### Data brief: band gap and elastic constant C11 of crystals that contain antimony

This brief covers 6 crystals that contain antimony. For each, it gives band gap and elastic constant C11. The values come from PBE calculations run in GPAW.

| crystal | band gap (eV) | C11 (GPa) |
|---|---|---|
| InSb (wurtzite) | 0.00 | 66 |
| In2SbP (P3m1) | 0.00 | 75 |
| AlGaIn2Sb4 (P-4m2) | 0.00 | 76 |
| Al2GaSb2As (I-4m2) | 0.37 | 103 |
| AlGa2SbAs2 (I-4m2) | 0.17 | 113 |
| Zr2Rh2BiSb (R3m) | 1.05 | 206 |

The band gap and the elastic constant C11 tend to rise together. Crystals with a larger band gap mostly have a higher elastic constant C11. Al2GaSb2As goes against this trend. Its band gap is larger than that of AlGa2SbAs2, 0.37 eV against 0.17 eV. Yet its elastic constant C11 is lower, 103 GPa against 113 GPa. No crystal here exceeds Zr2Rh2BiSb in elastic constant C11, at 206 GPa. None falls below InSb, at 66 GPa. The 3 crystals that contain indium have a mean elastic constant C11 of 72 GPa. The others average 141 GPa. Measured band gaps are usually larger than those from PBE.